We consider here 15 crystals that contain gallium, whose volume per atom, formation energy and maximum zone-centre phonon frequency without LO shift were computed with PET-MAD-S 1.6 in UPET and are listed in the table that follows.

```
crystal	volume per atom (Å³)	formation energy (eV/atom)	max. phonon at Γ, no LO shift (cm⁻¹)
GaIn2B3N6 (Cm)	9.555	-0.33	1147
Ga2MoB2 (Imm2)	12.435	0.16	807
Sc4Al2GaN7 (I4mm)	10.259	-1.64	796
YAlGa2N4 (Pm)	12.659	-1.05	752
Ga4Sb3As2N3 (Cm)	20.017	0.08	732
NbGaN2 (P3m1)	12.287	-0.65	722
GaAlN2 (R3m)	10.911	-1.15	721
AlGaBP3 (P3m1)	17.407	-0.34	708
Sc3Ga2InN6 (C2)	10.899	-1.12	658
Sc2GaB3Sb6 (P3m1)	23.544	0.13	566
AlGa3Sb3P (Pmm2)	26.638	-0.29	372
Ga2SbP (P3m1)	24.447	-0.28	342
Ga2SbP (P-4m2)	24.323	-0.30	325
Al2GaInSb4 (Amm2)	30.703	-0.23	314
Ga5GeSn2 (P3m1)	23.898	0.12	271
```

The extremes of maximum zone-centre phonon frequency without LO shift are found in GaIn2B3N6 (1147 cm⁻¹) and Ga5GeSn2 (271 cm⁻¹). Taken as a whole, the table shows the volume per atom decreasing as the maximum zone-centre phonon frequency without LO shift increases, albeit not in every case.

Compare YAlGa2N4 with Sc3Ga2InN6. With 752 cm⁻¹ against 658 cm⁻¹, YAlGa2N4 has a higher maximum zone-centre phonon frequency without LO shift, yet its volume per atom of 12.659 Å³ is larger than the 10.899 Å³ of Sc3Ga2InN6. Likewise, AlGa3Sb3P has a higher maximum zone-centre phonon frequency without LO shift than Ga5GeSn2 (372 cm⁻¹ and 271 cm⁻¹ respectively), but the volume per atom of AlGa3Sb3P, at 26.638 Å³, is larger than that of Ga5GeSn2, at 23.898 Å³. Ga4Sb3As2N3 and GaAlN2 have almost the same maximum zone-centre phonon frequency without LO shift (732 cm⁻¹ and 721 cm⁻¹), but clearly different volumes per atom: 20.017 Å³ and 10.911 Å³. If one separates the 7 crystals that contain nitrogen from the others, the mean maximum zone-centre phonon frequency without LO shift is 790 cm⁻¹ in the first group and 463 cm⁻¹ in the second.